The 14 crystals that contain boron in the table below are compared by their volume per atom and formation energy, which were computed with CP2K at the LDA level.

| crystal | structure | volume per atom (Å³) | formation energy (eV/atom) |
|---|---|---|---|
| B3SbN2 | P-6m2 | 13.67 | 1.27 |
| BAs | P6_3/mmc | 17.56 | 0.44 |
| B3AsN2 | P-6m2 | 11.86 | 0.25 |
| InBSbP | P3m1 | 21.02 | 0.14 |
| Ga2B2AsN3 | P-6m2 | 13.49 | 0.13 |
| GaInBAs3 | Imm2 | 20.55 | 0.04 |
| GaB5P2N4 | P3m1 | 10.45 | −0.26 |
| FeB | Pnma | 7.54 | −0.44 |
| B7SbN8 | Pmm2 | 9.72 | −0.55 |
| Ti5NiSi2B | Amm2 | 13.09 | −0.68 |
| Al2GaB3N6 | P31m | 8.12 | −1.16 |
| AlB2N3 | Fmm2 | 10.50 | −1.21 |
| AlB2N3 | P6_3/mcm | 10.64 | −1.31 |
| Al2BN3 | P3m1 | 8.71 | −1.43 |

There is a tendency in the table for a higher formation energy to go together with a larger volume per atom, even if not every crystal fits it. Not all crystals fit this pattern, as the case of FeB and AlB2N3 (P6_3/mcm) shows: the formation energy of FeB is higher (−0.44 eV/atom against −1.31 eV/atom), while its volume per atom is smaller (7.54 Å³ against 10.64 Å³). The crystals B3SbN2 and InBSbP break the pattern as well, since B3SbN2 combines the higher formation energy of the two (1.27 eV/atom vs. 0.14 eV/atom) with a smaller volume per atom (13.67 Å³ vs. 21.02 Å³). The two ends of the range of formation energy are B3SbN2, with the highest formation energy of 1.27 eV/atom, and Al2BN3, with the lowest formation energy of −1.43 eV/atom.